Calculations with PBE+D3 in VASP give the minimum direct gap, ionisation energy and electron affinity listed below for 13 films that contain aluminium. The geometries used here come from a relaxation carried out beforehand with PBEsol.

```
crystal            crystal structure    film  minimum direct gap (eV)  ionisation energy (eV)  electron affinity (eV)
Al4GaAs5(100)                    I-4   9.0 Å                     0.56                   4.887                   4.335
AlGaInSb3(100)                  Imm2  11.1 Å                     0.60                   4.548                   4.062
Al2B3P5(010)                      Cm   6.8 Å                     0.84                   5.462                   4.721
AlGaBP3(010)                    Imm2   7.2 Å                     0.93                   4.995                   4.806
AlIn2Sb2As(11-20)               P3m1   8.9 Å                     0.95                   4.789                   3.891
AlBP2(11-20)                     R3m   7.0 Å                     1.03                   5.374                   4.574
AlGa2Sb3(010)                   Imm2  13.0 Å                     1.06                   4.586                   4.042
AlInS3(11-20)                    R3c  12.6 Å                     1.10                   6.113                   5.017
AlIn4As3P2(100)                I-4m2   8.4 Å                     1.16                   5.055                   3.904
Al2B2PN3(010)                     Cm   6.7 Å                     1.76                   4.920                   3.238
Al3As2P(100)                   I-4m2   4.0 Å                     2.11                   5.671                   3.742
GaAlN2(11-20)                   P3m1   7.9 Å                     2.15                   5.685                   3.533
AlN(10-10)                  wurtzite  10.8 Å                     2.73                   5.652                   3.008
```

The largest electron affinity in the table belongs to AlInS3(11-20), at 5.017 eV, and the smallest to AlN(10-10), at 3.008 eV. The minimum direct gap broadly runs against the electron affinity: where the electron affinity is larger, the minimum direct gap is mostly smaller. The tendency does not hold for every pair. For AlInS3(11-20), the electron affinity is larger than for AlGaInSb3(100) (5.017 eV and 4.062 eV), but the minimum direct gap is larger (1.10 eV and 0.60 eV). The mean electron affinity is 3.260 eV for the 3 crystals that contain nitrogen and 4.309 eV for the others.